These are calculated values, not measured ones: lattice parameter c and mean nearest-neighbour distance for 13 crystals of the NiAs type that contain sulfur, computed with PBEsol using VASP 6.6.1.

| crystal | c (Å) | mean nearest-neighbour distance (Å) |
|---|---|---|
| FeS | 5.023 | 2.276 |
| CuS | 5.202 | 2.429 |
| BeS | 5.210 | 2.295 |
| PtS | 5.493 | 2.534 |
| PdS | 5.654 | 2.506 |
| ZnS | 5.819 | 2.521 |
| VS | 6.066 | 2.354 |
| MgS | 6.125 | 2.594 |
| CdS | 6.374 | 2.719 |
| ScS | 6.383 | 2.597 |
| HgS | 6.592 | 2.758 |
| InS | 7.001 | 2.806 |
| BaS | 7.683 | 3.173 |

There is a tendency for the lattice parameter c to be larger where the mean nearest-neighbour distance is larger. PtS and VS go against this: the mean nearest-neighbour distance of PtS is larger (2.534 Å against 2.354 Å), yet its lattice parameter c is smaller (5.493 Å against 6.066 Å). For ZnS 2.521 Å, CdS 2.719 Å, HgS 2.758 Å, where only one element moves down the group, the mean nearest-neighbour distance goes up each time.